For each of 8 films with (010) faces, band gap, electron affinity and ionisation energy are given. These were obtained with PBEsol, run in SIESTA. Prior to these calculations, all structures had been relaxed with r2SCAN.

| crystal | crystal structure | film | band gap (eV) | electron affinity (eV) | ionisation energy (eV) |
|---|---|---|---|---|---|
| BaZnF4(010) | Cmc2_1 | 21.8 Å | 4.864 | 2.29 | 7.151 |
| ZrHfO4(010) | Pc | 15.1 Å | 3.478 | 3.40 | 6.880 |
| TaVO5(010) | P2_1/m | 5.6 Å | 2.024 | 4.72 | 6.747 |
| Nb2O5(010) | Pmmn | 6.4 Å | 1.760 | 3.97 | 5.726 |
| AlGa2As3(010) | Cmc2_1 | 10.4 Å | 1.265 | 3.73 | 4.991 |
| YSc2AlInN5(010) | Imm2 | 4.6 Å | 1.063 | 2.63 | 3.692 |
| ZnHg2Te3(010) | Imm2 | 13.3 Å | 0.882 | 4.09 | 4.971 |
| BaNiF4(010) | Cmc2_1 | 21.6 Å | 0.551 | 4.98 | 5.535 |

- At 7.151 eV, the ionisation energy of BaZnF4(010) is the highest in the table. The lowest is that of YSc2AlInN5(010), at 3.692 eV.
- Where the band gap is larger, the ionisation energy is usually higher as well.
- Against this trend, the ionisation energy of YSc2AlInN5(010) (3.692 eV) is lower than that of BaNiF4(010) (5.535 eV), even though the band gap of YSc2AlInN5(010) (1.063 eV) is larger than that of BaNiF4(010) (0.551 eV).
- A mean ionisation energy of 6.451 eV is found for the 3 crystals that contain oxygen, against 5.268 eV for the rest.